## Band gap and effective hole mass for a set of crystals that contain arsenic

Calculations with PW91 in FLEUR were carried out for 7 crystals that contain arsenic, and the resulting band gap and effective hole mass are tabulated below. All structures used here had been relaxed beforehand, with PBE. The mean atomic mass is included for reference. It is fixed by the formula and does not come from the calculations.

| crystal | band gap (eV) | hole mass (mₑ) | mean atomic mass (u) |
|---|---|---|---|
| CeAg2As2 (P-3m1) | 0.405 | 0.88 | 101.1 |
| Al2SbAs (P-4m2) | 0.678 | 0.17 | 62.7 |
| Al3BAs2P2 (Pmm2) | 0.724 | 0.29 | 37.9 |
| AlGa2As2P (P3m1) | 0.743 | 0.14 | 57.9 |
| Li4AsH (I4_1/a) | 0.990 | 0.95 | 17.3 |
| AlGa2AsP2 (P3m1) | 1.133 | 0.17 | 50.5 |
| Al5As2P3 (I-4m2) | 1.480 | 0.32 | 37.8 |

At one end of the range lies Al5As2P3, whose band gap of 1.480 eV is the largest in the table. At the other end lies CeAg2As2, with 0.405 eV. A tendency can be seen in the table: where the band gap is larger, the mean atomic mass is usually lower.

An exception to this is found in AlGa2As2P and Al3BAs2P2. The band gap of AlGa2As2P is larger (0.743 eV against 0.724 eV), yet its mean atomic mass is higher, at 57.9 u compared with 37.9 u. The 4 crystals that contain phosphorus have a mean band gap of 1.020 eV, whereas the mean for the others is 0.691 eV. Band gaps obtained with PW91 tend to fall below the measured values.